### Calculated distance to the site's neighbours and density of states near the Fermi level of point defects in crystals that contain aluminium

Below are 10 point defects in crystals that contain aluminium with their distance to the site's neighbours and density of states near the Fermi level. We computed them with PBEsol, using CP2K 2026.2.

\begin{tabular}{lrrrr}
\hline
crystal & crystal structure & defect & mean distance to neighbours (Å) & DOS within 0.4 eV of the Fermi level (states/eV per atom) \\
\hline
La3Al11 & Immm & 16.7\% Hf & 3.351 & 0.394 \\
AlBSb2 & R3m & Hg-doped, cell of 28 atoms & 2.714 & 0.162 \\
AlGaSbP & R3m & Ge-doped, cell of 28 atoms & 2.609 & 0.150 \\
Ta3AlC2 & P6\_3/mmc & 16.7\% Zr & 2.241 & 0.300 \\
CaAl2 & cubic Laves & 6.25\% Zr & 3.268 & 0.472 \\
AlNi2AuSb2 & R3m & Pb-doped, cell of 24 atoms & 2.635 & 0.436 \\
Al2CoRu & R-3m & 25\% Sn & 2.641 & 0.326 \\
LuAl2 & cubic Laves & Ca-doped, cell of 24 atoms & 3.281 & 0.494 \\
TiTaAl6 & P4/mmm & Nb-doped, cell of 32 atoms & 2.827 & 0.313 \\
AlW3C2 & P6\_3/mmc & 16.7\% Cr & 1.914 & 0.660 \\
\hline
\end{tabular}

The highest density of states near the Fermi level is found for AlW3C2 with 16.7% Cr (0.660 states/eV per atom), the lowest density of states near the Fermi level for Ge-doped AlGaSbP (0.150 states/eV per atom). Sorted by distance to the site's neighbours, the crystals show no clear pattern in density of states near the Fermi level. Ge-doped AlGaSbP and Pb-doped AlNi2AuSb2 have nearly the same distance to the site's neighbours (2.609 Å and 2.635 Å). Their density of states near the Fermi level differs clearly: 0.150 states/eV per atom against 0.436 states/eV per atom.